### A comparison of formation energy and mean nearest-neighbour distance in crystals of four elements

Using GPAW 26.7.0 with PBEsol, the formation energy and mean nearest-neighbour distance were calculated for 10 crystals of four elements, and the results are collected in the table below. The mean atomic mass is included for comparison. It is found from the formula rather than from the calculations.

<table>
<tr><th>crystal</th><th>formation energy (eV/atom)</th><th>mean atomic mass (u)</th><th>mean nearest-neighbour distance (Å)</th></tr>
<tr><td>Na2TaNbO6 (P4/m)</td><td>-2.622</td><td>42</td><td>2.081</td></tr>
<tr><td>ZrSnPb2O6 (P4/mmm)</td><td>-1.975</td><td>72</td><td>2.207</td></tr>
<tr><td>Sr2NiPtO6 (P-3m1)</td><td>-1.639</td><td>53</td><td>2.050</td></tr>
<tr><td>TiNbV2S8 (Cmm2)</td><td>-0.960</td><td>42</td><td>2.304</td></tr>
<tr><td>YTaSiGe (Pc)</td><td>-0.542</td><td>93</td><td>2.599</td></tr>
<tr><td>ZnCdAsBr (R3m)</td><td>-0.268</td><td>83</td><td>2.490</td></tr>
<tr><td>Al2GaSbAs2 (I-4m2)</td><td>-0.259</td><td>66</td><td>2.508</td></tr>
<tr><td>AuBiPI (R3m)</td><td>-0.102</td><td>141</td><td>2.787</td></tr>
<tr><td>Ge4As2IBr (Cm)</td><td>-0.095</td><td>81</td><td>2.734</td></tr>
<tr><td>Ti3Fe6Sn2C (P-3m1)</td><td>-0.032</td><td>61</td><td>2.305</td></tr>
</table>

- On the whole, the mean nearest-neighbour distance tends to be larger where the mean atomic mass is higher.
- An exception is ZrSnPb2O6: its mean atomic mass is higher than that of Ti3Fe6Sn2C (72 u against 61 u), yet its mean nearest-neighbour distance is smaller (2.207 Å against 2.305 Å).
- Among these crystals, the mean nearest-neighbour distance is largest for AuBiPI (2.787 Å) and smallest for Sr2NiPtO6 (2.050 Å).